Set: 8 crystals that contain copper. Quantities: density of states near the Fermi level, density and mean nearest-neighbour distance. Source: revPBE calculations in SIESTA. The mean atomic mass is not a calculated result. It follows from the formula.

\begin{tabular}{lrrrrr}
\hline
crystal & structure & DOS within 0.2 eV of the Fermi level (states/eV per atom) & density (g/cm³) & mean atomic mass (u) & mean nearest-neighbour distance (Å) \\
\hline
YCu & CsCl type & 0.60 & 6.00 & 76.23 & 3.02 \\
CuPdSn8 & C222 & 0.44 & 7.21 & 111.96 & 2.85 \\
Cu2TeSe & P-6m2 & 0.62 & 6.90 & 83.42 & 2.69 \\
Cu3Pt & Cu3Au type & 0.41 & 12.09 & 96.43 & 2.66 \\
Ni5CuSb2 & Amm2 & 0.91 & 9.02 & 75.07 & 2.59 \\
Ni5CuBi2 & Amm2 & 1.13 & 10.48 & 96.87 & 2.57 \\
Al3Cu2Ir & Fmm2 & 0.35 & 7.76 & 66.71 & 2.45 \\
CuSnF6 & R-3 & 0.59 & 4.20 & 37.03 & 2.05 \\
\hline
\end{tabular}

The density of states near the Fermi level and the mean atomic mass show no clear relation in this table. Density of states near the Fermi level: 0.60 states/eV per atom for YCu, 0.59 states/eV per atom for CuSnF6. Mean atomic mass: 76.23 u and 37.03 u. Close in the first, clearly apart in the second.

revPBE tends to overestimate volumes slightly. As a result, densities are slightly underestimated.